Data set of crystals of space group P-3m1: volume per atom and density

This table lists the volume per atom and density of 11 crystals of space group P-3m1. All values were calculated with PBEsol in GPAW.

```json
[
  {"crystal": "NbMo2N3", "volume per atom (Å³)": 10.064, "density (g/cm³)": 9.0},
  {"crystal": "CoRu", "volume per atom (Å³)": 12.052, "density (g/cm³)": 11.0},
  {"crystal": "Ti3Fe6Sn2C", "volume per atom (Å³)": 12.170, "density (g/cm³)": 8.3},
  {"crystal": "AlCo", "volume per atom (Å³)": 12.811, "density (g/cm³)": 5.6},
  {"crystal": "Ta3Nb3P4C2", "volume per atom (Å³)": 14.200, "density (g/cm³)": 9.4},
  {"crystal": "Li2CdAg3", "volume per atom (Å³)": 16.246, "density (g/cm³)": 7.7},
  {"crystal": "CuPdSn2", "volume per atom (Å³)": 18.980, "density (g/cm³)": 8.9},
  {"crystal": "YAl2SiGe", "volume per atom (Å³)": 20.017, "density (g/cm³)": 4.0},
  {"crystal": "Na2HgCl3", "volume per atom (Å³)": 23.516, "density (g/cm³)": 4.2},
  {"crystal": "Cs2AlCuCl6", "volume per atom (Å³)": 26.121, "density (g/cm³)": 3.6},
  {"crystal": "Ca3Bi2", "volume per atom (Å³)": 33.875, "density (g/cm³)": 5.3}
]
```

Across the table, a larger volume per atom tends to go with a lower density. CuPdSn2 and AlCo are an example where the tendency fails: the volume per atom of CuPdSn2 is larger (18.980 Å³ against 12.811 Å³), and still its density, 8.9 g/cm³, is higher than the 5.6 g/cm³ found for AlCo. The higher density of CuPdSn2 comes from its heavier atoms. Their mean mass is 102 u, while for AlCo it is 43 u, and this outweighs the larger volume per atom of CuPdSn2.

These results do not establish that every crystal in the set can be made, and some of them exist only on paper.